### Results for crystals of two elements: Debye temperature, mean nearest-neighbour distance and bulk modulus

The table that follows gives calculated values of Debye temperature, mean nearest-neighbour distance and bulk modulus for 14 crystals of two elements. All calculations were run in GPAW 26.7.0 with RPBE.

\begin{tabular}{lrrr}
\hline
crystal & elastic Debye temperature (K) & mean nearest-neighbour distance (Å) & bulk modulus (GPa) \\
\hline
GeO2 (rutile) & 699 & 1.9110 & 193.2 \\
ScN (rock salt) & 870 & 2.2692 & 190.8 \\
HfRu (CsCl type) & 339 & 2.8296 & 186.5 \\
InN (rock salt) & 466 & 2.3665 & 148.8 \\
NiSi2 (fluorite) & 439 & 2.3754 & 138.0 \\
ScRu (CsCl type) & 348 & 2.8031 & 132.1 \\
ScPt (CsCl type) & 247 & 2.8810 & 128.3 \\
SiGe (P-6m2) & 437 & 2.4362 & 70.0 \\
LaP (rock salt) & 318 & 3.0510 & 68.2 \\
InAs (rock salt) & 225 & 2.8975 & 56.5 \\
Si3As4 (P-43m) & 353 & 2.4443 & 52.6 \\
SiSn (zinc blende) & 316 & 2.6481 & 51.9 \\
LaBi (rock salt) & 178 & 3.3630 & 43.9 \\
Ge3As4 (P-43m) & 264 & 2.5284 & 42.6 \\
\hline
\end{tabular}

The table shows a general tendency for the Debye temperature to decrease with increasing mean nearest-neighbour distance, even if individual crystals depart from it. Counter to this trend, the mean nearest-neighbour distance of HfRu (2.8296 Å) is larger than that of Ge3As4 (2.5284 Å), and yet the Debye temperature of HfRu (339 K) is higher than that of Ge3As4 (264 K).